The formation energy and volume per atom in this table rest on calculations with SevenNet-0 in SevenNet 0.13.0 and cover 6 crystals of space group Imm2.

| crystal | formation energy (eV/atom) | volume per atom (Å³) |
|---|---|---|
| SrCaTi2O6 | -3.1726 | 11.9 |
| MgZn2O3 | -1.8612 | 12.4 |
| Sc2Al2GaN5 | -1.2999 | 12.4 |
| Sc2Al2GaP5 | -0.7060 | 22.9 |
| GaIn2AsP2 | -0.2651 | 25.3 |
| Si4Ge5Sn | 0.0222 | 23.2 |

As a rule, the formation energy is higher where the volume per atom is larger, with some exceptions. Compared with Si4Ge5Sn, GaIn2AsP2 has a larger volume per atom (25.3 Å³ against 23.2 Å³) and still a formation energy that is lower (-0.2651 eV/atom against 0.0222 eV/atom). Of all entries, GaIn2AsP2 has the largest volume per atom (25.3 Å³) and SrCaTi2O6 the smallest volume per atom (11.9 Å³).